Crystals of three elements and their calculated mean nearest-neighbour distance and formation energy

Calculations with SevenNet-l3i5, carried out in SevenNet, provide the mean nearest-neighbour distance and formation energy of the 11 crystals of three elements listed in the table below. Unlike the other columns, the mean atomic mass is not calculated but is determined by the formula alone.

```
crystal,structure,mean atomic mass (u),mean nearest-neighbour distance (Å),formation energy (eV/atom)
ZrTi3N4,Pm-3m,36.4,2.182,-1.6912
Ga3InO6,Cm,42.0,1.907,-1.6861
HfTiO4,P2_1/c,48.4,1.990,-3.2606
ZrFe2Si2,I4/mmm,51.8,2.382,-0.6904
GdNbO4,C2/c,52.4,1.984,-3.0730
Nb6P5C,P2/m,60.4,2.375,-0.7652
AlCuPd2,P4/mmm,75.8,2.656,-0.6169
CoCu2Sn,Heusler,76.2,2.624,0.1892
Zn4CdSe5,I-4m2,76.9,2.510,-0.6928
Zr3Cu4Pb2,P-62m,104.7,2.614,-0.0635
MnCdTe2,P-3m1,105.6,2.940,-0.2075
```

- The mean nearest-neighbour distance ranges from 1.907 Å for Ga3InO6 to 2.940 Å for MnCdTe2.
- In most cases, a larger mean nearest-neighbour distance is accompanied by a higher formation energy.
- The tendency does not hold for HfTiO4 and Ga3InO6. The mean nearest-neighbour distance is 1.990 Å for HfTiO4 and 1.907 Å for Ga3InO6, but the formation energy of HfTiO4, -3.2606 eV/atom, is lower than the -1.6861 eV/atom of Ga3InO6.
- Another case of this kind concerns AlCuPd2 and Zr3Cu4Pb2. Of the two, AlCuPd2 has the larger mean nearest-neighbour distance, 2.656 Å as opposed to 2.614 Å, whereas its formation energy is lower: -0.6169 eV/atom against -0.0635 eV/atom for Zr3Cu4Pb2.